This brief covers 17 point defects in crystals that contain caesium. The maximum shift of a host atom, defect formation energy, gap between filled and empty levels and outward shift of the neighbours in the table come from my r2SCAN calculations in the unnamed plane-wave code.

```
crystal     crystal structure                                                                            defect  max. shift of a host atom (Å)  defect formation energy (eV)  gap between filled and empty levels (eV)  mean outward shift of neighbours (Å)
Cs2MnTe2                 Ibam                                                      Te vacancy, cell of 29 atoms                            0.4                           3.8                                      1.42                                -0.304
CsIO3                     R3m                                                       O vacancy, cell of 34 atoms                            0.2                           1.8                                      2.18                                -0.158
Cs2PtCl3F3               Fmm2                                        Cl vacancy (site 2 of 2), cell of 35 atoms                            0.2                           2.1                                      1.74                                -0.077
CsFeS2                   Immm                                                      Fe vacancy, cell of 31 atoms                            0.2                           4.4                                      0.13                                -0.049
CsAgO                  I4/mmm                                                       O vacancy, cell of 35 atoms                            0.2                           2.9                                      1.57                                -0.035
CsVBr3               P6_3/mmc                                                      Br vacancy, cell of 29 atoms                            0.1                           3.7                                      1.48                                -0.016
CsCuC2               P4_2/mmc                                                      Cu vacancy, cell of 31 atoms                            0.1                           3.5                                      0.00                                -0.012
CsCaH3                   R-3m                H vacancy, −1% biaxial strain in the (111) plane, cell of 44 atoms                            0.0                           1.4                                      0.81                                 0.015
CsHgF3                 P4/mmm  F vacancy (site 1 of 2), +2% biaxial strain in the (001) plane, cell of 29 atoms                            0.3                           3.5                                      0.00                                 0.047
Cs2SnI5Br                I4mm                                                      Cs vacancy, cell of 35 atoms                            0.2                           4.8                                      0.00                                 0.056
Cs2LiYCl6               Fm-3m                                                      Cl vacancy, cell of 29 atoms                            0.2                           4.8                                      1.01                                 0.062
Cs3TeF                  Pm-3m                                                      Te vacancy, cell of 34 atoms                            0.1                           4.5                                      0.56                                 0.070
CsRbNi2Cl6              P-6m2                                        Cl vacancy (site 1 of 2), cell of 29 atoms                            0.2                           2.7                                      0.55                                 0.070
Cs3NbO8                 I-42m                                       Cs vacancy (12-fold site), cell of 47 atoms                            0.2                           4.3                                      0.00                                 0.081
ThCs2Cl6                P-3m1                                                      Cs vacancy, cell of 26 atoms                            0.1                           6.3                                      0.00                                 0.088
CsCl                CsCl type                                                      Cs vacancy, cell of 31 atoms                            0.2                           0.8                                      0.00                                 0.121
CsGeI3                    R3m                                                      Ge vacancy, cell of 44 atoms                            0.4                           1.2                                      0.11                                 0.224
```

As a rule, the outward shift of the neighbours is smaller where the gap between filled and empty levels is larger, with some exceptions. I note an exception in the Te vacancy in Cs3TeF and the Cu vacancy in CsCuC2. The gap between filled and empty levels is 0.56 eV for the Te vacancy in Cs3TeF and 0.00 eV for the Cu vacancy in CsCuC2, and the outward shift of the neighbours is 0.070 Å and -0.012 Å, so the outward shift of the neighbours of the Te vacancy in Cs3TeF is larger. The 3 crystals that contain oxygen have a mean gap between filled and empty levels of 1.25 eV. The others average 0.56 eV. All defects are neutral. Their energies refer to atoms exchanged with the pure elements.